Crystals of four elements and their densities of states near the Fermi level

We look at the densities of states near the Fermi level of 11 crystals of four elements. The numbers are calculated, not measured. The method is SCAN, and the program is VASP. The geometries come from an earlier relaxation with PBEsol. Mean atomic mass needs no calculation of the crystal. The formula fixes it.

```
crystal	structure	mean atomic mass (u)	DOS within 0.2 eV of the Fermi level (states/eV per atom)
ZrTaSiGe	Pm	93.22	0.44
K2AgWBr6	Fm-3m	84.93	1.22
Co2PdPtSi4	Pm	66.46	0.23
HfTaVSi6	P2	64.32	0.25
LiMoSO	R3m	37.74	0.35
Tl2Cu2Br3Cl3	Cm	88.19	0.58
Pt3IrSi2Ge2	Pm	122.36	0.23
Cd5TeSe2S2	I4mm	91.17	0.09
PdPtSiGe	Pm	100.55	0.24
ScPb2PTe6	Fm-3m	125.59	0.43
GaAgTeO	R3m	80.30	0.29
```

The range of the density of states near the Fermi level runs from 0.09 states/eV per atom for Cd5TeSe2S2 to 1.22 states/eV per atom for K2AgWBr6. In this table, knowing the density of states near the Fermi level of a crystal tells us little about its mean atomic mass.